## Crystals of space group P4/mmm: formation energy, elastic constant C11, elastic constant C13 and elastic constant C33

The table lists formation energy, elastic constant C11, elastic constant C13 and elastic constant C33 for 11 crystals of space group P4/mmm, all computed with SevenNet-0 in SevenNet.

| crystal | formation energy (eV/atom) | C11 (GPa) | C13 (GPa) | C33 (GPa) |
|---|---|---|---|---|
| HfTiCO | -1.6515 | 354.84 | 123.94 | 468.66 |
| TaNbW2 | -0.1703 | 310.82 | 224.34 | 307.63 |
| SrCaGe2O6 | -2.2218 | 286.66 | 104.89 | 290.04 |
| BaTiAl2O6 | -2.5569 | 262.05 | 114.21 | 278.63 |
| Sr3Ru2SnO9 | -1.9133 | 229.37 | 104.83 | 251.02 |
| Sr2RuSnO6 | -1.9810 | 241.82 | 96.69 | 249.37 |
| CuRu | 0.2925 | 258.94 | 151.94 | 236.57 |
| Al2CoRh | -0.8634 | 236.12 | 167.66 | 224.58 |
| Ti2Ta2NbNi5 | -0.2199 | 147.65 | 184.05 | 213.36 |
| Sr2GaAuO4 | -1.7317 | 214.99 | 42.57 | 114.31 |
| TbY2ClO4 | -3.2770 | 161.63 | 19.83 | 94.81 |

The highest formation energy belongs to CuRu (0.2925 eV/atom) and the lowest to TbY2ClO4 (-3.2770 eV/atom). Crystals with a higher elastic constant C13 mostly have a higher formation energy too. BaTiAl2O6 and Sr2GaAuO4 go against this: BaTiAl2O6 has the higher elastic constant C13 (114.21 GPa vs 42.57 GPa), yet its formation energy is lower (-2.5569 eV/atom vs -1.7317 eV/atom).